The table covers 10 crystals that contain aluminium. For each one it lists the estimated Vickers hardness and Debye temperature, as calculated in UPET with PET-OMAD-S+D3(BJ).

```
crystal	estimated Vickers hardness (GPa)	elastic Debye temperature (K)
Al3Ga2In5As10 (Pm)	4.35	269.1
AlGa3SbAs3 (Amm2)	5.25	300.4
Al2SbAs (P3m1)	4.42	301.7
Al5In3As4P4 (P1)	4.96	331.5
AlAs (wurtzite)	5.08	351.5
AlGaInP3 (Imm2)	5.50	364.0
AlGa2As2N (I-4m2)	6.42	367.2
Al4AsP3 (Amm2)	6.07	460.5
AlP (wurtzite)	6.10	501.6
AlN (wurtzite)	17.95	911.2
```

The Debye temperature runs from 269.1 K for Al3Ga2In5As10 up to 911.2 K for AlN. In most cases, going to a crystal with a higher estimated Vickers hardness also brings a higher Debye temperature. AlGa3SbAs3 and Al5In3As4P4 run against this: AlGa3SbAs3 has the higher estimated Vickers hardness (5.25 GPa against 4.96 GPa), yet its Debye temperature is lower (300.4 K against 331.5 K). The 7 crystals that contain arsenic have a mean Debye temperature of 340.3 K. For the others the mean is 592.3 K. Going down a group changes one element at a time in AlN 911.2 K, AlP 501.6 K, AlAs 351.5 K, and the Debye temperature decreases at every step.